## Crystals with the half-Heusler structure: lattice parameter a and Young's modulus

Here we have calculated the lattice parameter a and Young's modulus for 11 crystals with the half-Heusler structure, using PET-OMat-S as the method and UPET as the program, and collected the results in a table.

| crystal | a (Å) | Young's modulus (GPa) |
|---|---|---|
| NiPtSi | 5.613 | 114.22 |
| BaSrSi | 7.839 | 31.31 |
| BaSrGe | 7.892 | 26.18 |
| PtIrSi | 5.681 | 225.51 |
| YPtBi | 6.746 | 108.04 |
| CaCuBi | 6.703 | 69.40 |
| ZrGaAu | 6.304 | 127.02 |
| InAuSn | 6.743 | 40.70 |
| PdPtSi | 5.731 | 99.01 |
| BaSrSn | 8.249 | 28.96 |
| CoPtSi | 5.512 | 175.84 |

As a rule of thumb for this table, a larger lattice parameter a mostly comes with a lower Young's modulus, even if not every pair of crystals follows it. We should not expect the rule to hold for every pair. For YPtBi and CaCuBi, the lattice parameter a values are 6.746 Å and 6.703 Å, so YPtBi has the larger one, but the Young's modulus values are 108.04 GPa and 69.40 GPa, and the Young's modulus of YPtBi is higher. Two crystals can be alike in one property and quite different in another. PtIrSi and PdPtSi have nearly the same lattice parameter a, 5.681 Å and 5.731 Å, but their Young's modulus differs clearly, at 225.51 GPa and 99.01 GPa. Reading down the column, we find that the Young's modulus is highest for PtIrSi, at 225.51 GPa, and lowest for BaSrGe, at 26.18 GPa.